## Maximum gap near the Fermi level and distance to the site's neighbours of yttrium-doped crystals

VASP 6.6.1 was used with r2SCAN to calculate maximum gap near the Fermi level and distance to the site's neighbours. The calculations cover 9 yttrium-doped crystals. The table below gives the results.

| crystal | crystal structure | defect | max. gap near the Fermi level (eV) | mean distance to neighbours (Å) |
|---|---|---|---|---|
| ThSiO4 | I4_1/amd | Y-doped, cell of 48 atoms | 5.665 | 2.39 |
| CaH2 | Pnma | Y-doped, cell of 24 atoms | 3.344 | 2.29 |
| MgO2 | Pa-3 | Y-doped, cell of 48 atoms | 3.246 | 2.24 |
| MgSc2S4 | spinel | Y-doped, cell of 28 atoms | 2.020 | 2.71 |
| LaTiNO2 | I2_12_12_1 | Y-doped, cell of 30 atoms | 1.821 | 2.37 |
| MgZn3O4 | P3m1 | Y-doped, cell of 32 atoms | 1.478 | 2.13 |
| Hf3N4 | I-43d | Y-doped, cell of 28 atoms | 1.472 | 2.41 |
| InP | zinc blende | Y-doped, cell of 32 atoms | 1.224 | 2.69 |
| Zn3CdO4 | Pm | Y-doped, cell of 32 atoms | 0.894 | 2.14 |

Knowing the maximum gap near the Fermi level of a crystal in this table says little about its distance to the site's neighbours.